**Volume per atom, net spin moment per atom outside the frozen 4f shells and formation energy of crystals that contain iron**

Listed are 8 crystals that contain iron with their volume per atom, net spin moment per atom outside the frozen 4f shells and formation energy, as calculated with PBE in VASP.

| crystal | volume per atom (Å³) | net moment per atom, without frozen 4f (μB) | formation energy (eV/atom) |
|---|---|---|---|
| SmTiVFe10 (Imm2) | 13.2 | 1.278 | -0.070 |
| Tm3Fe7C2 (P6_3/mmc) | 13.0 | 0.821 | -0.159 |
| DyFe3Ge2 (P6/mmm) | 15.2 | 0.000 | -0.356 |
| PrFe2Co3Si3 (Cmcm) | 14.1 | 0.511 | -0.485 |
| ErTi2Fe3Ge3 (Ima2) | 14.9 | 0.028 | -0.495 |
| ErFePtGe2 (P2_1/m) | 17.4 | 0.000 | -0.638 |
| SmFe2Ni3P3 (Cmcm) | 13.3 | 0.000 | -0.752 |
| BaHo2FeS5 (I4/mcm) | 21.8 | 0.444 | -1.948 |

In most cases, the formation energy decreases as the volume per atom increases. DyFe3Ge2 departs from this. Its volume per atom is larger than that of SmFe2Ni3P3 (15.2 Å³ against 13.3 Å³), yet its formation energy is higher (-0.356 eV/atom against -0.752 eV/atom). Of the crystals listed, SmTiVFe10 has the highest formation energy (-0.070 eV/atom) and BaHo2FeS5 the lowest formation energy (-1.948 eV/atom).

Volumes from PBE tend to be slightly larger than measured ones, which makes the densities slightly too low.